This report covers 13 point defects in crystals that contain nitrogen. For each of them I calculated the outward shift of the neighbours, maximum shift of a host atom and maximum atomic spin moment with PBE in the unnamed plane-wave code, and the table gives the values.

\begin{tabular}{lrrrrr}
\hline
crystal & crystal structure & defect & mean outward shift of neighbours (Å) & max. shift of a host atom (Å) & max. spin moment of an atom (μB) \\
\hline
Sc2GaN3 & P3m1 & Ga vacancy (site 1 of 2), cell of 35 atoms & 0.49 & 0.57 & 0.58 \\
ScGaN2 & P-4m2 & Ga vacancy, cell of 31 atoms & 0.38 & 0.40 & 0.41 \\
AlGaInN3 & Cm & Al vacancy (site 1 of 2), cell of 23 atoms & 0.30 & 0.38 & 0.60 \\
Sr6GaN5 & P6\_3/mcm & Sr vacancy, cell of 23 atoms & 0.20 & 0.40 & 0.45 \\
Zr3Hf3N4O6 & Cm & Zr vacancy (site 3 of 3), cell of 31 atoms & 0.14 & 0.24 & 0.94 \\
AlGaIn2N4 & P3m1 & In vacancy (site 1 of 2), cell of 31 atoms & 0.13 & 0.22 & 0.56 \\
Si5GeN8 & I-4 & Si vacancy (site 1 of 2), cell of 27 atoms & 0.12 & 0.20 & 0.46 \\
Al2Ga3In3N8 & Cm & In vacancy (site 3 of 3), cell of 31 atoms & 0.11 & 0.15 & 0.54 \\
AlN & – & Al vacancy, sheet, cell of 31 atoms & 0.10 & 0.10 & 0.57 \\
Zr2N2O & P2\_1/m & Zr vacancy (4-fold site), cell of 39 atoms & 0.10 & 0.33 & 0.56 \\
GaInN2 & R3m & In vacancy, cell of 27 atoms & 0.08 & 0.22 & 0.55 \\
Si3N4 & P6\_3/m & N vacancy (site 2 of 2), cell of 41 atoms & -0.08 & 0.08 & 0.05 \\
ZrHfCrN3 & P3m1 & Cr-on-Zr antisite, cell of 36 atoms & -0.08 & 0.14 & 2.30 \\
\hline
\end{tabular}

The Cr-on-Zr antisite in ZrHfCrN3 comes out with the largest maximum atomic spin moment in the table, 2.30 μB, while the smallest maximum atomic spin moment, 0.05 μB, belongs to the N vacancy in Si3N4. In this table, the maximum shift of a host atom and the maximum atomic spin moment show no clear connection.